**Phosphorus-doped crystals compared by change in volume per atom and density of states near the Fermi level**

The table lists the change in volume per atom and density of states near the Fermi level of 10 phosphorus-doped crystals, calculated with PBEsol in the unnamed plane-wave code.

```
crystal,crystal structure,defect,change in volume (%),DOS within 0.4 eV of the Fermi level (states/eV per atom)
Si2Ge7Sn,R3m,"P-doped, cell of 30 atoms",-0.3,0.16
Ge,diamond,"P-doped, cell of 54 atoms",0.2,0.08
Hf4InN3,P6_3/mmc,"P-doped, cell of 48 atoms",1.9,0.25
Ti4NbAl2C3,R3m,"P-doped, cell of 40 atoms",2.1,0.37
ZrHf2Ta3N6,P3m1,"P-doped, cell of 48 atoms",2.2,0.30
YB4,P4/mbm,"P-doped, cell of 40 atoms",2.5,0.13
Co2B,I4/mcm,"P-doped, cell of 24 atoms",2.7,1.06
HfTa2C3,I4/mmm,"P-doped, cell of 30 atoms",2.9,0.31
Nb4N3,I4/mmm,"P-doped, cell of 35 atoms",3.2,0.44
RuO2,P4_2/mnm,"P-doped, cell of 24 atoms",4.3,0.64
```

On the whole, the change in volume per atom is larger where the density of states near the Fermi level is higher. The tendency does not hold for P-doped Hf4InN3 and P-doped YB4. Although P-doped Hf4InN3 has the higher density of states near the Fermi level of the two (0.25 states/eV per atom, 0.13 states/eV per atom), its change in volume per atom of 1.9 % is smaller than the 2.5 % of P-doped YB4. The largest change in volume per atom belongs to P-doped RuO2 (4.3 %) and the smallest to P-doped Si2Ge7Sn (−0.3 %).